### Comparing density, maximum zone-centre phonon frequency without LO shift, minimum optical phonon frequency and volume per atom among crystals of space group I4/mmm

For 6 crystals of space group I4/mmm, the density, maximum zone-centre phonon frequency without LO shift, minimum optical phonon frequency and volume per atom were computed with PET-MAD-S 1.6. The program used was UPET. The table summarises the results.

```
crystal     density (g/cm³)  max. phonon at Γ, no LO shift (cm⁻¹)  min. optical phonon at Γ (cm⁻¹)  volume per atom (Å³)
LuNi2Si2              8.131                                   393                            123.9                  14.2
Zn2Au                11.847                                   170                            107.1                  15.3
Li3Al                 1.168                                   409                            228.0                  17.0
Ba3SnO4               6.135                                   519                           -364.7                  20.1
Zr3Ag                 7.464                                   198                             88.5                  21.2
ScAg3Cl4F2            3.238                                   582                            -49.4                  28.1
```

Broadly speaking, the minimum optical phonon frequency decreases as the volume per atom increases in this set, so that a larger volume per atom generally means a lower minimum optical phonon frequency. The trend does not hold for Li3Al and LuNi2Si2. Although the volume per atom of Li3Al is larger (17.0 Å³ compared with 14.2 Å³), its minimum optical phonon frequency of 228.0 cm⁻¹ is higher than the 123.9 cm⁻¹ of LuNi2Si2. It is customary to report imaginary phonon frequencies as negative values, and the table follows that practice. A negative frequency therefore shows that the structure is not stable in this form.